## Computed formation energies for crystals that contain tin

The table that follows gathers 10 crystals that contain tin together with their formation energies. The values are not measured but calculated, with PBE+D3(BJ) as implemented in GPAW. The column of mean atomic masses stands apart from the others: its values follow from the composition alone.

| crystal | structure | formation energy (eV/atom) | mean atomic mass (u) |
|---|---|---|---|
| Pt2SnSe6 | P-3m1 | -0.365 | 109.19 |
| SnP2 | P2_1/m | 0.044 | 60.22 |
| CdSn5O6 | P4mm | -1.213 | 66.83 |
| SnS2 | Imma | -0.376 | 60.94 |
| CdCu2SnO4 | C2 | -0.639 | 52.78 |
| MoSnS4 | Pmmn | -0.462 | 57.15 |
| CdSnO2 | P4/nmm | -1.036 | 65.78 |
| Ti2Sn2SeS7 | Cm | -0.882 | 53.05 |
| Mg2CdSn3O6 | P4mm | -1.507 | 51.10 |
| TaSnSeS3 | Pm | -0.737 | 79.14 |

I have looked for a pattern linking formation energy and mean atomic mass in these data and found none that is clear. The highest formation energy in the table belongs to SnP2 and the lowest to Mg2CdSn3O6. Averaged over the 4 crystals that contain cadmium, the formation energy is -1.099 eV/atom. For the remaining crystals the mean is -0.463 eV/atom.